Calculated with SevenNet-0 in SevenNet, the bulk modulus, density and transverse speed of sound of 12 crystals that contain mercury are set out below. Unlike the other values, the mean atomic mass is fixed by the formula and was not calculated.

```
crystal,structure,bulk modulus (GPa),density (g/cm³),mean atomic mass (u),transverse speed of sound (km/s)
Zn2CdHgS4,P3m1,56.11,5.10,72,1.97
Zr3Nb3Hg2,P321,111.44,9.71,119,1.61
Hg6SeS5,P3m1,46.29,7.20,120,1.27
CuAgHgSnSe4,Ama2,38.61,6.14,101,1.01
MgCd4HgSe4S2,Cm,46.06,5.15,88,1.66
CoHgPb4,I422,48.99,11.61,181,0.72
Be3HgS4,P3m1,67.89,4.34,44,2.72
MgHg7O8,P3m1,82.57,9.18,97,1.14
ZnCd2HgSe4,P3m1,45.38,5.86,101,1.51
MgCd4HgSeS5,Cm,49.04,4.77,76,1.71
Zn2HgTe2Se,P3m1,41.30,6.18,111,1.46
Zr3Nb3Hg2,R-3,109.87,9.70,119,1.38
```

On the whole, a higher transverse speed of sound goes with a lower density. One departure from the tendency involves Zr3Nb3Hg2 (P321) and CuAgHgSnSe4. Although Zr3Nb3Hg2 (P321) has the higher transverse speed of sound of the two, at 1.61 km/s against 1.01 km/s, its density of 9.71 g/cm³ is higher than the 6.14 g/cm³ of CuAgHgSnSe4. The highest transverse speed of sound in the table belongs to Be3HgS4, at 2.72 km/s, and the lowest to CoHgPb4, at 0.72 km/s. The 5 crystals that contain sulfur have a mean transverse speed of sound of 1.87 km/s, against 1.26 km/s for the rest.